### Calculated band gap and net spin moment per atom of sheets that contain chromium

The table reports band gap and net spin moment per atom for 15 sheets that contain chromium. These values were not measured but calculated, with LDA in CP2K. The crystal structures had previously been relaxed with rev-vdW-DF2.

| crystal | form | band gap (eV) | net moment per atom (μB) |
|---|---|---|---|
| CrPSe4 | single layer | 0.0 | 0.50 |
| MnCrP2S6 | single layer | 0.0 | 0.70 |
| CrCoS2Br2 | single layer | 0.0 | 0.00 |
| CrCuTe2 | 3 layers | 0.0 | 0.75 |
| CrPI | single layer | 0.0 | 0.67 |
| CrBiS2Br2 | single layer | 0.0 | 0.50 |
| CrTe2 | 4 layers | 0.0 | 0.81 |
| TiCrTe4 | single layer | 0.0 | 0.42 |
| CrSBr | single layer | 0.3 | 1.00 |
| CrSiTe3 | single layer | 0.5 | 0.60 |
| CrPS4 | single layer | 0.6 | 0.50 |
| Cr3AlCl4O4 | 2 layers | 0.6 | 0.75 |
| CrAgP2Se6 | single layer | 0.8 | 0.30 |
| CrBr3 | 3 layers | 1.2 | 0.75 |
| CrCl3 | single layer | 1.6 | 0.75 |

The band gap and the net spin moment per atom do not appear to be related in any systematic way here. The largest net spin moment per atom in the table is found for CrSBr (1.00 μB), and the smallest net spin moment per atom for CrCoS2Br2 (0.00 μB).